## Data brief: net spin moment per atom and density of states near the Fermi level of crystals that contain iron

This brief covers 8 crystals that contain iron. Their net spin moment per atom and density of states near the Fermi level were calculated with LDA, run in Elk. Each structure had first been relaxed with PBEsol.

\begin{tabular}{lrrr}
\hline
crystal & structure & net moment per atom (μB) & DOS within 0.2 eV of the Fermi level (states/eV per atom) \\
\hline
InFe3C & Pm-3m & 0.0 & 1.5 \\
Fe3Ni & Cu3Au type & 0.0 & 2.1 \\
FeNi & CsCl type & 0.0 & 2.1 \\
FeSe & NiAs type & 0.9 & 1.1 \\
GaFe2Au & Heusler & 1.1 & 1.0 \\
GaFeCo2 & Heusler & 1.2 & 0.4 \\
FeO & rock salt & 2.0 & 0.8 \\
Fe3Pd & Cu3Au type & 2.0 & 1.2 \\
\hline
\end{tabular}

The net spin moment per atom and the density of states near the Fermi level broadly run in opposite directions: crystals with a larger net spin moment per atom generally have a lower density of states near the Fermi level. Fe3Pd and GaFe2Au run against this: Fe3Pd has the larger net spin moment per atom (2.0 μB against 1.1 μB), yet its density of states near the Fermi level is higher, 1.2 states/eV per atom against 1.0 states/eV per atom.